We calculated the distance to the site's neighbours and change in volume per atom of 11 manganese-doped crystals with MACE-MPA-0 as implemented in MACE, and the values are collected in the table.

\begin{tabular}{lrrrr}
\hline
crystal & crystal structure & defect & mean distance to neighbours (Å) & change in volume (\%) \\
\hline
AgI & zinc blende & Mn-doped, cell of 32 atoms & 2.74 & -0.78 \\
Cr3Si & Pm-3n & Mn-doped, cell of 32 atoms & 2.61 & -0.01 \\
SiGe5 & P6\_3mc & Mn-doped, cell of 36 atoms & 2.48 & 0.40 \\
TiTaO4 & I4\_1md & Mn-doped, cell of 36 atoms & 2.17 & 1.29 \\
BiFeO3 & R3c & Mn-doped, cell of 30 atoms & 2.08 & -0.33 \\
TiSi & Cmmm & Mn-doped, cell of 32 atoms & 2.68 & -1.59 \\
MgNiH2 & P4/mmm & Mn-doped, +1\% biaxial strain in the (001) plane, cell of 32 atoms & 2.12 & -1.70 \\
NbCrN & P4/nmm & Mn-doped, cell of 24 atoms & 2.06 & -0.36 \\
Ti2GaCuO6 & R3 & Mn-doped, cell of 40 atoms & 2.13 & 0.99 \\
LiInO2 & I4\_1/amd & Mn-doped, cell of 32 atoms & 2.24 & 0.98 \\
NbCrP & Pnma & Mn-doped, cell of 24 atoms & 2.65 & -0.09 \\
\hline
\end{tabular}

A comparison of the distance to the site's neighbours with the change in volume per atom revealed no systematic connection for these crystals.